Computed minimum direct gaps across crystals of space group P3m1 that contain sulfur

So far, 8 crystals of space group P3m1 that contain sulfur have been calculated with HSE06 in VASP, and their minimum direct gaps are listed in the table. As input, the calculations used structures previously relaxed with PBEsol. Mean atomic masses were taken from the formulas, not from the calculations.

\begin{tabular}{lrr}
\hline
crystal & mean atomic mass (u) & minimum direct gap (eV) \\
\hline
CdHg2S3 & 101.63 & 0.9 \\
Cd7HgTe2S6 & 89.69 & 0.4 \\
ZnPbS2 & 84.17 & 2.1 \\
CaHfS3 & 62.95 & 2.4 \\
ScCuS2 & 43.16 & 2.7 \\
Pb3TeSeS & 143.37 & 0.9 \\
SrHfS3 & 72.46 & 2.5 \\
Zn2CdHgS4 & 71.50 & 1.8 \\
\hline
\end{tabular}

Among these crystals, ScCuS2 has the largest minimum direct gap (2.7 eV) and Cd7HgTe2S6 the smallest (0.4 eV). Crystals with a larger minimum direct gap mostly have a lower mean atomic mass, though not in every case.

Against this trend, Pb3TeSeS has a larger minimum direct gap than Cd7HgTe2S6 (0.9 eV and 0.4 eV), but its mean atomic mass of 143.37 u is higher than the 89.69 u of Cd7HgTe2S6. The 3 crystals that contain cadmium have a mean minimum direct gap of 1.0 eV, and the others one of 2.1 eV.